Calculated density of states near the Fermi level and defect formation energy of point defects in crystals that contain beryllium

Below are the density of states near the Fermi level and defect formation energy of 11 point defects in crystals that contain beryllium. All values were calculated at the PBE level with VASP.

```
crystal    crystal structure                                              defect  DOS within 0.4 eV of the Fermi level (states/eV per atom)  defect formation energy (eV)
TiBeB                  P-6m2                        Be vacancy, cell of 23 atoms                                                      0.514                          2.48
YNbBe2Si2              P-3m1                        Be vacancy, cell of 23 atoms                                                      0.284                          0.75
HfBe5                 P6/mmm          Be vacancy (8-fold site), cell of 53 atoms                                                      0.269                          2.53
LiBe2            cubic Laves                 Li-on-Be antisite, cell of 48 atoms                                                      0.266                          0.48
MgBe4Au3                  R3                        Mg vacancy, cell of 31 atoms                                                      0.238                          1.17
TiBe12                I4/mmm         Be vacancy (10-fold site), cell of 25 atoms                                                      0.224                          1.74
HfMnBe24                C2/m  Hf-on-Be antisite (site 6 of 10), cell of 26 atoms                                                      0.210                          0.51
BeGeAsP                   Pm                   Ge interstitial, cell of 33 atoms                                                      0.171                          2.92
CaBe2Ge2              P4/nmm   Ge-on-Be antisite (5-fold site), cell of 30 atoms                                                      0.171                          1.24
ZnBe4Cu                F-43m                        Cu vacancy, cell of 47 atoms                                                      0.159                          1.50
Be12Pt                I4/mmm          Be vacancy (site 2 of 3), cell of 51 atoms                                                      0.149                          0.14
```

The defect formation energy and the density of states near the Fermi level vary largely independently of each other in these data. Only neutral defects are considered here, and the energies assume exchange of atoms with the pure elements.